## Crystals of space group P-42m: density, formation energy, elastic constant C13 and elastic constant C12

For 17 crystals of space group P-42m, the table gives the density, formation energy, elastic constant C13 and elastic constant C12 as calculated with PET-OMat-S in UPET 0.3.1.

\begin{tabular}{lrrrr}
\hline
crystal & density (g/cm³) & formation energy (eV/atom) & C13 (GPa) & C12 (GPa) \\
\hline
YAl2InN4 & 4.8 & -0.96 & 120 & 109.3 \\
Al4As2PN & 3.3 & -0.55 & 65 & 66.8 \\
MgCdCu4Sn2S8 & 4.3 & -0.52 & 52 & 56.1 \\
Zr4H5 & 5.8 & -0.49 & 111 & 122.0 \\
Al4SbAs2P & 3.5 & -0.40 & 48 & 46.9 \\
Zn2CdHgTe4 & 6.0 & -0.38 & 31 & 30.3 \\
Al5In3Au4 & 8.5 & -0.34 & 67 & 70.9 \\
AlIn7P8 & 4.4 & -0.28 & 47 & 46.9 \\
Ga4SbAs2P & 4.9 & -0.27 & 41 & 38.4 \\
Ga2CoTe4 & 5.5 & -0.18 & 25 & 25.9 \\
In4SbAs2P & 5.2 & -0.18 & 35 & 35.4 \\
Cu2AuAsS4 & 5.5 & -0.08 & 61 & 63.9 \\
Mn4H5 & 5.4 & 0.04 & 108 & 86.9 \\
B4SbAs2P & 5.0 & 0.07 & 63 & 64.1 \\
Si14SnC & 2.8 & 0.11 & 62 & 59.3 \\
Cd3Cu3P4 & 5.5 & 0.17 & 55 & 57.3 \\
GeSnC6 & 5.7 & 1.19 & 144 & 139.5 \\
\hline
\end{tabular}

The elastic constant C12 and the elastic constant C13 follow a common tendency, with a higher elastic constant C12 generally going with a higher elastic constant C13. Zr4H5 departs from this trend: its elastic constant C12 is higher than that of YAl2InN4 (122.0 GPa against 109.3 GPa), yet its elastic constant C13 is lower (111 GPa against 120 GPa). Moving one element down its group gives the series B4SbAs2P 63 GPa, Al4SbAs2P 48 GPa, Ga4SbAs2P 41 GPa, In4SbAs2P 35 GPa, and the elastic constant C13 drops at each step.